### Results for crystals that contain molybdenum: Grüneisen parameter, entropy at 298 K, heat capacity at 300 K and density

Below are the Grüneisen parameter, entropy at 298 K, heat capacity at 300 K and density of 8 crystals that contain molybdenum. All values come from calculations with PET-OMAD-S in UPET.

| crystal | structure | Grüneisen parameter at 300 K | entropy at 298 K (J/(K·mol of atoms)) | isobaric heat capacity at 300 K (J/(K·mol of atoms)) | density (g/cm³) |
|---|---|---|---|---|---|
| MoSi3C4 | P3m1 | 0.437 | 14 | 15.5 | 4.34 |
| Ba2WMoO8 | I-4 | 1.230 | 26 | 19.8 | 5.72 |
| NbMo | Cmmm | 1.528 | 31 | 23.6 | 9.61 |
| ZrMoSi | Pnma | 1.529 | 25 | 22.4 | 7.22 |
| CrMo | CsCl type | 1.645 | 26 | 22.9 | 9.25 |
| WMo3 | P4/mmm | 1.727 | 30 | 23.5 | 12.70 |
| WMo2 | I4/mmm | 1.737 | 30 | 23.6 | 13.46 |
| CuMo3 | Cu3Au type | 2.180 | 31 | 23.8 | 10.22 |

Crystals with a larger Grüneisen parameter tend to have a higher density as well, though not without exception. An exception can be seen in ZrMoSi and NbMo. With a Grüneisen parameter of 1.529 against 1.528, ZrMoSi has the larger Grüneisen parameter, and still its density is lower: 7.22 g/cm³ against 9.61 g/cm³ for NbMo. With 13.46 g/cm³, the density of WMo2 is the highest in the table. The density of MoSi3C4, 4.34 g/cm³, is the lowest.